**Mean nearest-neighbour distance and density of states near the Fermi level for a set of films with (11-20) faces**

The values below are calculated, not measured. They give the mean nearest-neighbour distance and density of states near the Fermi level of 11 films with (11-20) faces, from PBEsol runs in GPAW 26.7.0.

| crystal | crystal structure | film | mean nearest-neighbour distance (Å) | DOS within 0.2 eV of the Fermi level (states/eV per atom) |
|---|---|---|---|---|
| Li(11-20) | – | 8 Å, Li at the surface | 2.98 | 0.55 |
| AgInTe2(11-20) | R-3m | 8.4 Å | 2.81 | 0.34 |
| ScHfSi(11-20) | P6_3/mmc | 9.3 Å | 2.80 | 1.17 |
| AgRu(11-20) | WC type | 8.1 Å | 2.53 | 1.03 |
| Ba2Ag2CS(11-20) | P-6m2 | 8.5 Å | 2.49 | 0.56 |
| ZnCuSe2(11-20) | R3m | 3.9 Å | 2.31 | 0.86 |
| FePdSi4(11-20) | R-3m | 5.6 Å | 2.30 | 0.43 |
| Ca2N(11-20) | – | 9 Å, Ca at the surface | 2.27 | 0.36 |
| Si3Ge4C(11-20) | P3m1 | 5.6 Å | 2.24 | 0.25 |
| TaB2(11-20) | P6/mmm | 7.7 Å | 1.98 | 0.24 |
| AlB2(11-20) | P6/mmm | 9.0 Å | 1.91 | 0.18 |

Of all crystals here, ScHfSi(11-20) has the highest density of states near the Fermi level. Its value is 1.17 states/eV per atom. The lowest density of states near the Fermi level belongs to AlB2(11-20), with 0.18 states/eV per atom. The table shows a trend. When the mean nearest-neighbour distance is larger, the density of states near the Fermi level is mostly higher too. ZnCuSe2(11-20) and AgInTe2(11-20) are a counterexample. With 2.81 Å against 2.31 Å, AgInTe2(11-20) has the larger mean nearest-neighbour distance. But its density of states near the Fermi level is lower: 0.34 states/eV per atom, against 0.86 states/eV per atom for ZnCuSe2(11-20). ZnCuSe2(11-20) and FePdSi4(11-20) are close in mean nearest-neighbour distance, with 2.31 Å and 2.30 Å. In density of states near the Fermi level they are far apart, at 0.86 states/eV per atom and 0.43 states/eV per atom.